## Crystals that contain zirconium, with calculated net spin moment per atom and volume per atom

The data cover 16 crystals that contain zirconium. Their net spin moment per atom and volume per atom were computed in VASP 6.6.1 at the PBE level. The mean atomic mass is not a result of the calculations. It follows from the formula.

| crystal | net moment per atom (μB) | mean atomic mass (u) | volume per atom (Å³) |
|---|---|---|---|
| ZrMn6GaSn5 (P-6m2) | 0.987 | 83.4 | 16.9 |
| Zr2Fe3Ge (P6_3/mmc) | 0.663 | 70.4 | 14.8 |
| Zr2Hf2Cr3Fe5 (P6_3/mmc) | 0.632 | 81.2 | 14.5 |
| Zr2AlFe3 (P6_3/mmc) | 0.558 | 62.8 | 14.9 |
| CaZrRu2O6 (R32) | 0.199 | 42.9 | 11.3 |
| Zr2MnP2 (P6_3/mmc) | 0.190 | 59.9 | 16.2 |
| ScZr4In5Fe5 (R3m) | 0.060 | 84.2 | 20.5 |
| Zr6Ga16Fe7 (I4/mmm) | 0.050 | 70.8 | 15.7 |
| Zr2TiCr12Fe (P-6m2) | 0.031 | 56.9 | 13.6 |
| Zr12Mn5Bi (Immm) | 0.018 | 87.7 | 20.3 |
| Zr3Co2Si7 (Cmmm) | 0.000 | 49.0 | 15.0 |
| ZrCrTl (P6_3/mmc) | 0.000 | 115.9 | 20.3 |
| ZrVZn (P-62c) | 0.000 | 69.2 | 17.4 |
| ZrNiSi (Pnma) | 0.000 | 59.3 | 15.0 |
| ZrMn4P2 (P4_2/mnm) | 0.000 | 53.3 | 12.3 |
| Zr2Mn4Si5 (Ibam) | 0.000 | 49.3 | 13.8 |

The volume per atom ranges from 11.3 Å³ for CaZrRu2O6 to 20.5 Å³ for ScZr4In5Fe5. A higher mean atomic mass tends to go with a larger volume per atom. The rule does not hold for every pair. Against the trend, the volume per atom of Zr2Hf2Cr3Fe5 is smaller than that of Zr2MnP2, at 14.5 Å³ against 16.2 Å³. This holds although the mean atomic mass of Zr2Hf2Cr3Fe5 is higher, at 81.2 u against 59.9 u. Zr2TiCr12Fe is a further exception. Its mean atomic mass is higher than that of Zr3Co2Si7, at 56.9 u against 49.0 u. Its volume per atom is nevertheless smaller, at 13.6 Å³ against 15.0 Å³.